Calculations with PBE+D3(BJ) in the unnamed code provided the density of states near the Fermi level, layer spacing and energy above the bulk for the 11 sheets that contain tellurium in the following table.

```
crystal         form  DOS within 0.2 eV of the Fermi level (states/eV per atom)  layer spacing (Å)  energy above the bulk (J/m²)
WTe2        3 layers                                                       0.20               6.85                          0.59
ZrTiTe2N    2 layers                                                       0.41               9.83                          0.60
ZrHfTe2Se2  2 layers                                                       0.19               6.44                          0.49
NbWTe4      2 layers                                                       0.54               6.73                          0.67
ZrTeSe      2 layers                                                       0.25               6.36                          0.51
Ni2TeSe     3 layers                                                       1.04               5.50                          0.96
TiPtTeSe3   4 layers                                                       0.26               6.08                          0.54
ZrTe2       3 layers                                                       0.33               6.59                          0.61
SrHfTe6     2 layers                                                       0.37              12.64                          0.52
HfTe2       5 layers                                                       0.29               6.60                          0.55
WMoTe4      3 layers                                                       0.25               6.78                          0.59
```

Where the density of states near the Fermi level is higher, the energy above the bulk is in most cases higher too. For SrHfTe6 and WTe2, the tendency is reversed. Although SrHfTe6 has the higher density of states near the Fermi level (0.37 states/eV per atom against 0.20 states/eV per atom), its energy above the bulk of 0.52 J/m² is lower than that of WTe2, 0.59 J/m².